Each row of the table is one of 10 crystals of space group Amm2. The columns give minimum optical phonon frequency, Poisson's ratio, transverse speed of sound and longitudinal speed of sound, calculated with SevenNet-0 and the program SevenNet 0.13.0.

| crystal | min. optical phonon at Γ (cm⁻¹) | Poisson's ratio | transverse speed of sound (km/s) | longitudinal speed of sound (km/s) |
|---|---|---|---|---|
| Zr3HfS8 | 65.8 | 0.421 | 2.023 | 5.47 |
| Cu2AgSn | 33.6 | 0.415 | 1.394 | 3.65 |
| CoIr3Ru2 | 38.8 | 0.408 | 1.886 | 4.78 |
| NiCu2Sn | 64.8 | 0.405 | 1.743 | 4.37 |
| LiNi3Cu3Sn | 73.7 | 0.371 | 2.141 | 4.73 |
| FeCoB2 | 182.8 | 0.348 | 3.591 | 7.45 |
| MnFeB2 | 204.8 | 0.330 | 3.623 | 7.19 |
| Nb3Mo2CN4 | 81.7 | 0.311 | 3.944 | 7.53 |
| Nb3Mo2C2N3 | 72.7 | 0.302 | 3.973 | 7.46 |
| Ta2NbN3 | 99.3 | 0.301 | 3.490 | 6.54 |

The transverse speed of sound and the minimum optical phonon frequency go roughly hand in hand here. A higher transverse speed of sound generally comes with a higher minimum optical phonon frequency. An example against the trend is Nb3Mo2C2N3 compared with FeCoB2. With 3.973 km/s against 3.591 km/s, Nb3Mo2C2N3 has the higher transverse speed of sound. Its minimum optical phonon frequency, however, is lower: 72.7 cm⁻¹ against 182.8 cm⁻¹. The mean minimum optical phonon frequency depends on the group. It is 57.4 cm⁻¹ for the 3 crystals that contain copper. It is 106.6 cm⁻¹ for those that do not. Of all the crystals, MnFeB2 has the highest minimum optical phonon frequency, with 204.8 cm⁻¹. At the other end stands Cu2AgSn, with 33.6 cm⁻¹.